We calculated the maximum gap near the Fermi level and defect formation energy of 18 arsenic vacancies with r2SCAN in GPAW 26.7.0, and the table collects the results.

| crystal | crystal structure | defect | max. gap near the Fermi level (eV) | defect formation energy (eV) |
|---|---|---|---|---|
| RuAs2 | Pnnm | As vacancy, cell of 23 atoms | 0.2 | 2.631 |
| AlGa2In2As5 | Cm | As vacancy (next to 3 Ga and 1 In), cell of 29 atoms | 0.4 | 3.296 |
| B2AsP | P-4m2 | As vacancy, cell of 31 atoms | 0.4 | 5.444 |
| Al2AsP | P-4m2 | As vacancy, cell of 31 atoms | 0.5 | 4.295 |
| GaAlAs2 | Cm | As vacancy (site 2 of 6), cell of 35 atoms | 0.5 | 4.225 |
| GaInAs2 | P3m1 | As vacancy (next to 1 Ga and 3 In), cell of 35 atoms | 0.5 | 2.157 |
| BAs | zinc blende | As vacancy, cell of 31 atoms | 0.5 | 5.940 |
| AlBAs2 | I2_12_12_1 | As vacancy (site 3 of 3), cell of 31 atoms | 0.5 | 3.097 |
| Al3BAs2P2 | P3m1 | As vacancy (next to 1 Al and 3 B), cell of 31 atoms | 0.5 | 2.198 |
| Al5InAs5P | Cm | As vacancy (site 5 of 5), cell of 35 atoms | 0.5 | 3.800 |
| In4AsP3 | I-42m | As vacancy, cell of 31 atoms | 0.6 | 3.088 |
| Tl3AsSe3 | R3m | As vacancy, cell of 27 atoms | 0.7 | 1.842 |
| Al2GaAs3 | Cm | As vacancy (site 1 of 6), cell of 35 atoms | 0.8 | 4.361 |
| Zn3CdAs8 | C222 | As vacancy (next to 2 As, 1 Cd and 1 Zn), cell of 23 atoms | 0.9 | 1.688 |
| GeAsSe | – | As vacancy, sheet, cell of 23 atoms | 0.9 | 1.965 |
| AlAs | wurtzite | As vacancy, cell of 47 atoms | 1.1 | 4.633 |
| AlIn2AsP2 | Imm2 | As vacancy, cell of 29 atoms | 1.1 | 3.859 |
| BAsO4 | I-4 | As vacancy, cell of 29 atoms | 3.1 | 9.374 |

Knowing the defect formation energy of a crystal in this table says little about its maximum gap near the Fermi level. Each defect energy is for a neutral defect, with the pure elements as the source and sink of atoms.